Table of minimum direct gaps for crystals of space group Pmm2

15 crystals of space group Pmm2 were calculated with HSE06@PBE in GPAW 26.7.0. The table gives their minimum direct gaps. Before the calculations, each structure was relaxed using PBE. Mean atomic mass needs no calculation. The formula fixes it.

```
crystal      mean atomic mass (u)  minimum direct gap (eV)
MgCd2HgSe4                  95.70                    1.236
Zr2TeO3                     59.67                    1.477
AlGaIn2AsP3                 61.77                    1.536
Zn3CdSe4                    78.05                    1.774
Al5GaAs6                    54.51                    2.139
Al3GaAs2P2                  45.31                    2.150
Mg3HgSe2S2                  61.95                    2.185
Al3Ga3AsP5                  43.33                    2.225
Al3Ga3As2P4                 46.99                    2.227
CaZnAsI                     76.82                    2.330
Ca2TaBiO6                   56.61                    3.184
Nb2O5                       37.97                    3.951
K2TaNbO6                    44.80                    3.977
Li2TaNbO6                   38.37                    3.986
Na2TaNbO6                   41.58                    4.024
```

Na2TaNbO6 has the largest minimum direct gap in the table, 4.024 eV, and MgCd2HgSe4 the smallest, 1.236 eV. Where the minimum direct gap is larger, the mean atomic mass is usually lower. The trend breaks for CaZnAsI and Al5GaAs6. Although the minimum direct gap of CaZnAsI is larger, at 2.330 eV against 2.139 eV, its mean atomic mass of 76.82 u is higher than the 54.51 u of Al5GaAs6. Ca2TaBiO6 and Al3GaAs2P2 also go against the tendency. The minimum direct gap of Ca2TaBiO6 is larger, 3.184 eV compared with 2.150 eV, while the mean atomic mass of Ca2TaBiO6 is higher, 56.61 u compared with 45.31 u for Al3GaAs2P2. Li2TaNbO6 3.986 eV, Na2TaNbO6 4.024 eV, K2TaNbO6 3.977 eV. The minimum direct gap does not change in one direction down the group. The 4 crystals that contain niobium have a mean minimum direct gap of 3.985 eV, the others one of 2.042 eV.